Memo on change in volume per atom and distance to the site's neighbours of point defects in crystals that contain strontium

Below are the change in volume per atom and distance to the site's neighbours for 17 point defects in crystals that contain strontium. All values come from PET-OMAD-S calculations that I ran in UPET.

| crystal | crystal structure | defect | change in volume (%) | mean distance to neighbours (Å) |
|---|---|---|---|---|
| Sr | bcc | 3.12% Cs | 1.4 | 4.134 |
| SrLi2 | cubic Laves | Na-doped, cell of 48 atoms | -1.0 | 3.754 |
| SrCd | CsCl type | 12.5% In | 0.5 | 3.442 |
| SrSi2 | P4_132 | 25% Ba | 2.2 | 3.325 |
| SrPd2As2 | I4/mmm | Y-doped, cell of 25 atoms | -1.4 | 3.295 |
| Sr3Ca3Hg4 | Amm2 | 12.5% Al | 0.1 | 3.291 |
| BaSrSi4 | P2/m | Rb-doped, cell of 24 atoms | 0.8 | 3.260 |
| SrIr2 | I4_1/amd | 25% La, −1% biaxial strain in the (001) plane | 0.2 | 3.198 |
| SrCaMg4 | P6_3mc | 4.17% Cd | -1.0 | 3.068 |
| SrCl2 | fluorite | Na-doped, cell of 48 atoms | 0.2 | 3.028 |
| SrCaCu2Sb2 | P-3m1 | Pb-doped, cell of 24 atoms | 4.9 | 2.901 |
| SrZn13 | Fm-3c | Au-doped, cell of 28 atoms | 1.7 | 2.658 |
| SrSiO3 | cubic perovskite | Ba-doped, cell of 40 atoms | 1.5 | 2.640 |
| SrAl2Si2 | P-3m1 | Sn-doped, cell of 30 atoms | 1.3 | 2.636 |
| SrNb3O6 | R3m | Y-doped, cell of 70 atoms | -0.4 | 2.607 |
| SrCaH4 | P4/mmm | 12.5% O | -0.5 | 2.605 |
| Sr2GaSbO6 | P4/mbm | Pb-doped, cell of 40 atoms | 4.3 | 2.136 |

I find the largest change in volume per atom for Pb-doped SrCaCu2Sb2, 4.9 %, and the smallest change in volume per atom for Y-doped SrPd2As2, -1.4 %. Change in volume per atom and distance to the site's neighbours do not appear to be related in any obvious way here.